**Table of density of states near the Fermi level and volume per atom for crystals that contain molybdenum**

The table below lists density of states near the Fermi level and volume per atom for 17 crystals that contain molybdenum. These are calculated values, obtained with PBE using VASP. The mean atomic mass in the table is not a calculated result. It follows directly from the formula.

\begin{tabular}{lrrr}
\hline
crystal & DOS within 0.2 eV of the Fermi level (states/eV per atom) & mean atomic mass (u) & volume per atom (Å³) \\
\hline
TiTaMo2 (P2/m) & 1.173 & 105 & 16.46 \\
Ta2V3Mo3 (Pmm2) & 1.050 & 100 & 15.54 \\
VMoAs2 (P-6m2) & 1.024 & 74 & 15.93 \\
RuMo (P-3m1) & 0.925 & 99 & 14.89 \\
Co3MoSi3Ge (R3) & 0.770 & 54 & 12.45 \\
HfTiMo2CN3 (P3m1) & 0.698 & 59 & 10.67 \\
Nb2Mo4N3 (C2/m) & 0.629 & 68 & 12.74 \\
W2Mo5 (C2/m) & 0.581 & 121 & 15.91 \\
W4MoN5 (Amm2) & 0.534 & 90 & 10.35 \\
W5Mo (Cmmm) & 0.491 & 169 & 16.10 \\
MoSO (Cmmm) & 0.490 & 48 & 14.46 \\
NbWMo2 (Heusler) & 0.468 & 117 & 16.35 \\
TaNbMo2P4 (P3m1) & 0.453 & 74 & 15.23 \\
HfWMo2N4 (P2/m) & 0.447 & 76 & 10.54 \\
TaW2MoP4 (Pmm2) & 0.402 & 96 & 14.92 \\
MoN (P6\_3/mmc) & 0.392 & 55 & 10.11 \\
AlMoN2 (P6\_3/mmc) & 0.308 & 38 & 9.51 \\
\hline
\end{tabular}

Crystals with a higher mean atomic mass tend to have a larger volume per atom as well, though this is a tendency rather than a strict rule. An example that does not fit is W4MoN5 against MoSO: 90 u against 48 u in mean atomic mass, but 10.35 Å³ against 14.46 Å³ in volume per atom, so the volume per atom of W4MoN5 is smaller. At the top end of the volume per atom column sits TiTaMo2 with 16.46 Å³. At the bottom end sits AlMoN2 with 9.51 Å³. The 6 crystals that contain nitrogen have a mean volume per atom of 10.65 Å³, while the rest average 15.29 Å³.